# Calculated elastic constant C11, elastic constant C12 and longitudinal speed of sound of crystals that contain zinc

For 9 crystals that contain zinc we compute the elastic constant C11, elastic constant C12 and longitudinal speed of sound with PBEsol in the unnamed code. The table gives the values.

```json
[
  {"crystal": "ZnAu2O4", "structure": "I4_1/amd", "C11 (GPa)": 233, "C12 (GPa)": 110, "longitudinal speed of sound (km/s)": 3.61},
  {"crystal": "Zn2Ge", "structure": "antifluorite", "C11 (GPa)": 85, "C12 (GPa)": 65, "longitudinal speed of sound (km/s)": 3.78},
  {"crystal": "MgZn2O3", "structure": "P3m1", "C11 (GPa)": 199, "C12 (GPa)": 116, "longitudinal speed of sound (km/s)": 6.35},
  {"crystal": "Mg2Zn2TeSe3", "structure": "R3m", "C11 (GPa)": 79, "C12 (GPa)": 35, "longitudinal speed of sound (km/s)": 4.14},
  {"crystal": "Zn5Te2Se2S", "structure": "R3m", "C11 (GPa)": 101, "C12 (GPa)": 40, "longitudinal speed of sound (km/s)": 4.21},
  {"crystal": "Mg2Zn3TeSe4", "structure": "R3m", "C11 (GPa)": 84, "C12 (GPa)": 38, "longitudinal speed of sound (km/s)": 4.10},
  {"crystal": "Mg2ZnCdO4", "structure": "P3m1", "C11 (GPa)": 164, "C12 (GPa)": 94, "longitudinal speed of sound (km/s)": 5.91},
  {"crystal": "Zn6Se5S", "structure": "R3", "C11 (GPa)": 108, "C12 (GPa)": 51, "longitudinal speed of sound (km/s)": 4.50},
  {"crystal": "MgZn2Cd3O6", "structure": "P31m", "C11 (GPa)": 141, "C12 (GPa)": 90, "longitudinal speed of sound (km/s)": 5.01}
]
```

The elastic constant C11 and the elastic constant C12 tend to move together: where the elastic constant C11 is higher, the elastic constant C12 is usually higher too. ZnAu2O4 departs from this tendency. Its elastic constant C11 is higher than that of MgZn2O3 (233 GPa against 199 GPa), but its elastic constant C12 is lower (110 GPa against 116 GPa). For the 4 crystals that contain oxygen, the mean elastic constant C12 is 102 GPa, compared with 46 GPa for the rest. MgZn2O3 gives the highest elastic constant C12, 116 GPa. At the other end, Mg2Zn2TeSe3 gives 35 GPa.